### Computed band gap, ionisation energy and electron affinity for films with (100) faces

We calculated the band gap, ionisation energy and electron affinity of 11 films with (100) faces with PBEsol in the unnamed plane-wave code. The table collects the results.

```
crystal,crystal structure,film,band gap (eV),ionisation energy (eV),electron affinity (eV)
SrS3(100),Aea2,13.5 Å,1.0,4.4,3.49
MgH2(100),rutile,11.2 Å,3.1,6.0,2.91
Zn5Se2S3(100),C2,4.3 Å,2.1,6.1,4.03
LaZnPO(100),P4/nmm,10.0 Å,0.9,3.9,3.02
Cd4HgTe4Se(100),Imm2,6.8 Å,1.3,5.3,3.94
WO3(100),P4/ncc,10.5 Å,1.5,8.6,7.11
ScGa2InO6(100),–,"13 Å, Sc at the surface",2.4,6.5,4.07
Pb3Te2S(100),I4/mmm,4.5 Å,1.1,4.8,3.67
Si3Sn(100),C2/m,"9.9 Å, H-capped",0.9,4.7,3.78
Al5As2P3(100),Imm2,3.9 Å,2.1,5.9,3.81
SrCaO4(100),I422,9.7 Å,2.4,3.8,1.34
```

The electron affinity is largest for WO3(100) (7.11 eV) and smallest for SrCaO4(100) (1.34 eV). As a tendency, a larger electron affinity is found together with a higher ionisation energy. One exception is MgH2(100), whose ionisation energy (6.0 eV) is higher than that of Si3Sn(100) (4.7 eV) while its electron affinity (2.91 eV) is smaller than that of Si3Sn(100) (3.78 eV).